Computed change in volume per atom and maximum gap near the Fermi level for point defects in crystals that contain cadmium

This table lists the change in volume per atom and maximum gap near the Fermi level of 21 point defects in crystals that contain cadmium, calculated with r2SCAN in VASP.

```
crystal      crystal structure                      defect  change in volume (%)  max. gap near the Fermi level (eV)
ZnCdSnO4                  Pmma                    12.5% Cl                  7.21                               0.360
Zn3Cd2O5                 I-4m2                    16.7% In                  3.95                               0.266
CdSe                  wurtzite                    12.5% Sb                  2.15                               0.509
Zn2Cd2SeS3                  Pm                    8.33% Sb                  2.11                               1.105
CaCd2C3N6                 C2/m                     5.56% O                  1.93                               2.703
ZnCd6Te7                    Cm                    8.33% In                  1.35                               0.953
Cd4TeSeS2                 Pmm2  Sb-doped, cell of 32 atoms                  1.19                               0.292
ZnCd3S4                  P-43m  Al-doped, cell of 32 atoms                  1.13                               1.736
CdS                  rock salt                    6.25% Sb                  1.12                               0.235
Mg3CdF8                   C2/m                     12.5% O                  1.09                               2.896
MgZn2CdS4                 P3m1  In-doped, cell of 32 atoms                  1.03                               1.993
CaCd2P2                  P-3m1                     16.7% S                  0.99                               1.109
Zn3Cd2Se4S                 R3m  In-doped, cell of 40 atoms                  0.96                               1.035
ZnCdO2                     R3m   F-doped, cell of 28 atoms                  0.86                               0.305
Zn3CdO4                     Pm  Ga-doped, cell of 32 atoms                  0.35                               0.720
CdCO3                     R-3c                     12.5% B                  0.20                               3.123
CdTe                    P3_121  Cl-doped, cell of 24 atoms                 -0.21                               0.538
Zn3Cd5Se4S4                 Cm                      10% Ga                 -0.33                               1.008
SrCd2As2                 P-3m1  Li-doped, cell of 30 atoms                 -0.81                               0.735
Cd2HgSeS2                 P3m1  Mn-doped, cell of 24 atoms                 -1.26                               0.399
CdCu2SnTe4               I-42m                     12.5% S                 -4.05                               0.218
```

The maximum gap near the Fermi level doesn't follow the change in volume per atom in any obvious pattern across this table. Among these, CdCO3 with 12.5% B has the largest maximum gap near the Fermi level (3.123 eV) and CdCu2SnTe4 with 12.5% S has the smallest maximum gap near the Fermi level (0.218 eV). Al-doped ZnCd3S4 and CdS with 6.25% Sb nearly match in change in volume per atom (1.13 % and 1.12 %), while their values of maximum gap near the Fermi level, 1.736 eV and 0.235 eV, are clearly apart.